## Computed lattice parameter a and density for crystals of space group I4/mmm that contain antimony

The lattice parameter a and density reported here for 15 crystals of space group I4/mmm that contain antimony are calculated values. They were obtained with UPET, using PET-MAD-S 1.6. The mean atomic mass depends only on the chemical formula and is therefore not a result of the calculations.

```
crystal        a (Å)  density (g/cm³)  mean atomic mass (u)
Ca2Sb          4.744             3.57                    67
SrPd2Sb2       4.656             7.61                   109
K5Sr2Sb3       5.717             2.92                    74
Sb2TeS2        4.460             5.64                    87
Ba4BiSb2AsO12  5.915             7.08                    63
InAu3Sb2       4.011            11.26                   158
ZnAu2Sb2       3.862            10.22                   141
K5Ba2Sb3       5.887             3.13                    84
BaRh2Sb2       4.316             7.72                   117
In3Sb2P        4.174             6.66                   103
CuAu2Sb2       3.760            10.60                   140
LiAu2Sb2       4.668             8.49                   129
La2Sb          4.637             6.74                   133
Ba2Sb          5.215             5.13                   132
AgAu2Sb2       3.851            10.76                   149
```

In general, a higher mean atomic mass is accompanied by a smaller lattice parameter a. Counter to this tendency, the lattice parameter a of Ba2Sb (5.215 Å) is larger than that of Sb2TeS2 (4.460 Å), even though the mean atomic mass of Ba2Sb is higher (132 u vs 87 u). When the crystals are divided according to whether they contain gold, the mean lattice parameter a is 4.030 Å for the 5 that do and 4.972 Å for those that do not. Of the crystals listed, Ba4BiSb2AsO12 has the largest lattice parameter a (5.915 Å) and CuAu2Sb2 the smallest lattice parameter a (3.760 Å).